Calculated values for crystals of space group R3m: maximum zone-centre phonon frequency without LO shift, volume per atom and minimum optical phonon frequency

Collected below are the maximum zone-centre phonon frequency without LO shift, volume per atom and minimum optical phonon frequency of 14 crystals of space group R3m, obtained from PET-MAD-S 1.6 calculations carried out with UPET 0.3.1. The mean atomic mass is not a calculated result. It follows directly from the chemical formula.

| crystal | max. phonon at Γ, no LO shift (cm⁻¹) | mean atomic mass (u) | volume per atom (Å³) | min. optical phonon at Γ (cm⁻¹) |
|---|---|---|---|---|
| AlBP2 | 712 | 24.93 | 15.917 | 143 |
| NbSi4C5 | 861 | 26.53 | 11.101 | 102 |
| Na2Zr3Cl8 | 296 | 46.40 | 23.901 | 83 |
| NaAsBrN | 447 | 47.96 | 17.356 | 59 |
| In4B3P7 | 755 | 50.61 | 19.307 | 32 |
| CoPdSeO | 584 | 65.08 | 13.809 | 97 |
| Cu3AsSe3S | 294 | 66.82 | 20.592 | 69 |
| TiWC | 674 | 81.24 | 12.499 | 195 |
| GePb3C4 | 835 | 92.78 | 17.157 | 26 |
| CdPbP2 | 287 | 95.39 | 27.176 | 41 |
| Cs2GaTlI3F3 | 353 | 97.76 | 34.759 | −42 |
| In5BiSb3P | 301 | 117.93 | 33.633 | 26 |
| HgZnTe2 | 173 | 130.29 | 31.900 | 32 |
| SnPbBiAs | 166 | 152.45 | 37.148 | 27 |

A higher maximum zone-centre phonon frequency without LO shift generally goes along with a smaller volume per atom in this table. The tendency is not without exceptions. Thus In4B3P7 has a higher maximum zone-centre phonon frequency without LO shift than CoPdSeO (755 cm⁻¹ against 584 cm⁻¹), yet its volume per atom is larger: 19.307 Å³ compared with 13.809 Å³.

Negative values in this table are the conventional way of reporting imaginary phonon frequencies. Wherever one appears, the structure in this form is not stable. Not all of these crystals need exist outside of calculation. Results of this kind leave open whether they can be made.